## Gap between filled and empty levels and maximum shift of a host atom of point defects in crystals that contain tellurium, calculated values

Using PBE+D3(BJ) in SIESTA 5.4.2, we calculated the gap between filled and empty levels and maximum shift of a host atom of 6 point defects in crystals that contain tellurium, which the table below summarizes.

| crystal | crystal structure | defect | gap between filled and empty levels (eV) | max. shift of a host atom (Å) |
|---|---|---|---|---|
| Te | P3_221 | C interstitial, cell of 28 atoms | 0.000 | 1.36 |
| Hg3Te2Se | P3m1 | Te vacancy (site 1 of 2), cell of 23 atoms | 0.089 | 1.14 |
| Ga2TeS2 | I4_1md | Li interstitial, cell of 31 atoms | 0.000 | 0.34 |
| BiSbTe3 | – | Te-on-Sb antisite, sheet, cell of 20 atoms | 0.000 | 0.28 |
| Bi3SbTe4Se2 | R3m | Se vacancy (site 2 of 2), cell of 29 atoms | 0.255 | 0.18 |
| Ga4Te3S | P3m1 | Te-on-S antisite, −2% biaxial strain in the (0001) plane, cell of 32 atoms | 0.396 | 0.14 |

The gap between filled and empty levels mostly decreases as the maximum shift of a host atom increases. The Te vacancy in Hg3Te2Se departs from this trend. Its maximum shift of a host atom is larger than that of the Te-on-Sb antisite in BiSbTe3 (1.14 Å against 0.28 Å), yet its gap between filled and empty levels is larger (0.089 eV against 0.000 eV).